The following table contains the work function, mean nearest-neighbour distance and density of states near the Fermi level of 13 films that contain tantalum. None of the values are measured. They were obtained from calculations with PBEsol in GPAW 26.7.0.

\begin{tabular}{lrrrrr}
\hline
crystal & crystal structure & film & work function (eV) & mean nearest-neighbour distance (Å) & DOS within 0.2 eV of the Fermi level (states/eV per atom) \\
\hline
TiTa3Nb2(010) & – & 14 Å, Ti at the surface & 4.603 & 2.76 & 1.5 \\
TaNbWP3(10-10) & – & 10 Å, W at the surface & 4.645 & 2.46 & 0.6 \\
TaVC2(110) & P4/mmm & 10.8 Å & 3.949 & 2.09 & 0.5 \\
Ta5Al6Ga9(100) & – & 10 Å, Al at the surface & 4.500 & 2.67 & 0.4 \\
Ta2NbC3(10-10) & P-3m1 & 5.4 Å & 4.322 & 2.04 & 0.4 \\
TaNb3(110) & – & 12 Å, Nb at the surface & 4.687 & 2.77 & 1.3 \\
Ta2Nb4C3(10-10) & – & 8 Å, Ta at the surface & 3.737 & 2.13 & 0.9 \\
HfTa3Nb2(010) & – & 14 Å, Hf at the surface & 4.634 & 2.80 & 1.4 \\
TaSiGe(001) & C2 & 20.0 Å & 4.464 & 2.58 & 0.5 \\
TaInPd6(100) & – & 8 Å, Ta at the surface & 4.784 & 2.65 & 0.6 \\
Ta2Nb3WC6(100) & C2/m & 9.4 Å & 4.151 & 2.14 & 0.4 \\
HfTa2C3(110) & – & 9 Å, Hf at the surface & 3.399 & 2.18 & 0.4 \\
Ta2C(10-10) & – & 8 Å, Ta at the surface & 3.762 & 2.14 & 0.8 \\
\hline
\end{tabular}

A larger mean nearest-neighbour distance usually goes together with a larger work function in this table. Not every pair follows this rule. With 2.18 Å against 2.04 Å, HfTa2C3(110) has a larger mean nearest-neighbour distance than Ta2NbC3(10-10), but its work function is smaller: 3.399 eV compared with 4.322 eV. The work function ranges from 3.399 eV for HfTa2C3(110) to 4.784 eV for TaInPd6(100). Averaged over the 6 crystals that contain carbon, the work function is 3.887 eV. For the remaining crystals the mean is 4.617 eV.